## Table of calculated distance to the site's neighbours, substitution energy and change in volume per atom: cadmium-doped crystals

Below are 11 cadmium-doped crystals, each with its distance to the site's neighbours, substitution energy and change in volume per atom as calculated with PET-OMat-S in UPET 0.3.1.

```
crystal	crystal structure	defect	mean distance to neighbours (Å)	substitution energy (eV)	change in volume (%)
Ag	fcc	Cd-doped, cell of 27 atoms	2.95	-0.28	0.511
CaLiSn	P-6m2	Cd-doped, cell of 36 atoms	2.91	-0.10	0.142
La3Ga2In3Tl	P3	Cd-doped, cell of 27 atoms	3.24	0.52	1.065
InAs	zinc blende	Cd-doped, cell of 32 atoms	2.67	0.57	-0.265
GaIn2AsP2	P3m1	Cd-doped, cell of 36 atoms	2.57	0.70	-0.126
Cu3AuSn4	C2/m	Cd-doped, cell of 32 atoms	2.90	0.97	0.794
Ga2AsP	P3m1	Cd-doped, cell of 36 atoms	2.59	1.02	1.141
Al2AsP	R3m	Cd-doped, cell of 32 atoms	2.59	1.50	1.357
ReSi	P2_13	Cd-doped, cell of 32 atoms	2.82	2.31	1.217
Mg2GeO4	spinel	Cd-doped, cell of 56 atoms	2.26	4.17	1.717
NbN	WC type	Cd-doped, cell of 36 atoms	2.37	4.36	0.995
```

Where the change in volume per atom is larger, the substitution energy is mostly higher too. Counter to this tendency, the substitution energy of Cd-doped Ag (-0.28 eV) is lower than that of Cd-doped InAs (0.57 eV), even though the change in volume per atom of Cd-doped Ag is larger (0.511 % vs -0.265 %). Another exception involves Cd-doped Al2AsP and Cd-doped NbN. The change in volume per atom of Cd-doped Al2AsP is larger than that of Cd-doped NbN, at 1.357 % versus 0.995 %, but its substitution energy of 1.50 eV is lower than the 4.36 eV of Cd-doped NbN. The 3 crystals that contain indium have a mean change in volume per atom of 0.225 %, the others a mean of 0.984 %.